# Ionisation energy and band gap calculated for films with (010) faces

For each of 8 films with (010) faces, the following table gives the ionisation energy and band gap as calculated with HSE06 in VASP. Before these calculations, the structures had been relaxed with PBEsol.

| crystal | crystal structure | film | ionisation energy (eV) | band gap (eV) |
|---|---|---|---|---|
| YNbO4(010) | P2/c | 10.8 Å | 8.1 | 4.736 |
| SnSiO4(010) | Cmmm | 9.7 Å | 8.1 | 2.900 |
| CdGeSnO4(010) | – | 10 Å, Ge at the surface | 6.7 | 2.490 |
| Zn3Hg2SeS4(010) | Imm2 | 4.0 Å | 5.8 | 2.442 |
| SiGeSn(010) | Cm | 8.3 Å, H-capped | 5.0 | 1.903 |
| SnPb4Se5(010) | R-3m | 8.6 Å | 4.8 | 1.312 |
| CdHg2Te3(010) | – | 14 Å, Te at the surface | 5.5 | 1.268 |
| Hg2TeSe(010) | Pmc2_1 | 7.7 Å | 5.3 | 1.074 |

Moving to entries with a larger band gap, one usually finds that the ionisation energy is higher as well. An exception is SiGeSn(010): its band gap (1.903 eV) is larger than that of CdHg2Te3(010) (1.268 eV), yet its ionisation energy, 5.0 eV, is lower than that of CdHg2Te3(010) (5.5 eV). A further counterexample is given by SnPb4Se5(010) relative to Hg2TeSe(010). Here the larger band gap belongs to SnPb4Se5(010) (1.312 eV vs. 1.074 eV), and yet SnPb4Se5(010) has a lower ionisation energy, 4.8 eV as opposed to 5.3 eV. The smallest band gap is found for Hg2TeSe(010) (1.074 eV), the largest band gap for YNbO4(010) (4.736 eV).